The maximum atomic spin moment and gap between filled and empty levels given here for 13 point defects in crystals that contain caesium are calculated values (HSE06, VASP). Structural relaxation was carried out beforehand with PBE.

| crystal | crystal structure | defect | max. spin moment of an atom (μB) | gap between filled and empty levels (eV) |
|---|---|---|---|---|
| Cs2InAgCl6 | Fm-3m | 8.33% Se | 0.6 | 0.000 |
| Cs2Rb2BrCl3 | Pmm2 | Rb interstitial, +0.8% biaxial strain in the (100) plane, cell of 33 atoms | 0.0 | 0.000 |
| Cs4TiGeCl12 | R-3m | Cl vacancy (next to 1 Ti), cell of 35 atoms | 0.9 | 0.144 |
| Cs2TiGe3O9 | P6_3/m | Ge vacancy, cell of 29 atoms | 1.0 | 0.186 |
| Cs2Ni3Se4 | Fmmm | Ni vacancy (site 2 of 2), cell of 35 atoms | 0.2 | 0.284 |
| CsI | CsCl type | I vacancy, cell of 31 atoms | 0.0 | 0.341 |
| Cs2SnCl6 | Fm-3m | Al-doped, cell of 36 atoms | 0.1 | 0.475 |
| Cs6InAs3 | P2_1/m | Hg-doped, cell of 40 atoms | 0.2 | 0.587 |
| CsCu2I3 | Cmcm | I vacancy (4-fold site), cell of 23 atoms | 0.1 | 0.763 |
| Cs2BiSbO4 | C2 | 25% N | 0.4 | 1.072 |
| CsMgCl3 | P6_3/mmc | Cs interstitial, cell of 31 atoms | 0.1 | 1.084 |
| CsBr | I4/mmm | Te-doped, −1.5% biaxial strain in the (001) plane, cell of 32 atoms | 0.5 | 1.234 |
| CsCl | rock salt | S-doped, cell of 32 atoms | 0.5 | 1.915 |

Sorting the crystals by maximum atomic spin moment does not produce any clear ordering in gap between filled and empty levels.